### Computed minimum direct gap and effective hole mass of crystals that contain nitrogen

We report the minimum direct gap and effective hole mass of 16 crystals that contain nitrogen. All values were computed with PBE in SIESTA 5.4.2. Before computing these properties, we relaxed each structure with r2SCAN.

<table>
<tr><th>crystal</th><th>minimum direct gap (eV)</th><th>hole mass (mₑ)</th></tr>
<tr><td>YAlN2 (P4/nmm)</td><td>0.3</td><td>0.40</td></tr>
<tr><td>AlB2PN2 (I-4m2)</td><td>1.4</td><td>0.41</td></tr>
<tr><td>HfSn5N8 (I-4)</td><td>0.4</td><td>0.43</td></tr>
<tr><td>YZrNO2 (Pmma)</td><td>1.1</td><td>0.50</td></tr>
<tr><td>LuZrNO2 (Pmma)</td><td>1.2</td><td>0.52</td></tr>
<tr><td>Sc3InN4 (P2_1/m)</td><td>0.9</td><td>0.57</td></tr>
<tr><td>AlInB2N4 (Pm)</td><td>1.0</td><td>0.58</td></tr>
<tr><td>GaAlN2 (P3m1)</td><td>2.7</td><td>0.66</td></tr>
<tr><td>MgGeN2 (R-3m)</td><td>2.9</td><td>0.68</td></tr>
<tr><td>Sc3AlIn3N7 (Cm)</td><td>1.4</td><td>0.74</td></tr>
<tr><td>YGa2BN4 (P3m1)</td><td>1.8</td><td>0.75</td></tr>
<tr><td>MgGe2SnN4 (Cm)</td><td>1.5</td><td>0.82</td></tr>
<tr><td>Hf3Ge3N8 (C2)</td><td>1.8</td><td>0.91</td></tr>
<tr><td>Zr3Ge3N8 (C2)</td><td>1.6</td><td>0.99</td></tr>
<tr><td>Ba3Si6N2O12 (P-3)</td><td>5.2</td><td>1.88</td></tr>
<tr><td>ScAlN2 (P3m1)</td><td>2.8</td><td>2.85</td></tr>
</table>

Among these crystals, the minimum direct gap is largest for Ba3Si6N2O12 (5.2 eV). It is smallest for YAlN2 (0.3 eV). In most cases, the crystals with a larger minimum direct gap also have a larger effective hole mass. Compare MgGeN2 with Zr3Ge3N8. The minimum direct gap is larger for MgGeN2 (2.9 eV against 1.6 eV). The effective hole mass is smaller for MgGeN2 (0.68 mₑ against 0.99 mₑ). The trend likewise fails for AlB2PN2 and Sc3InN4. With 1.4 eV against 0.9 eV, AlB2PN2 has the larger minimum direct gap. The effective hole mass of AlB2PN2 (0.41 mₑ) is still smaller than that of Sc3InN4 (0.57 mₑ).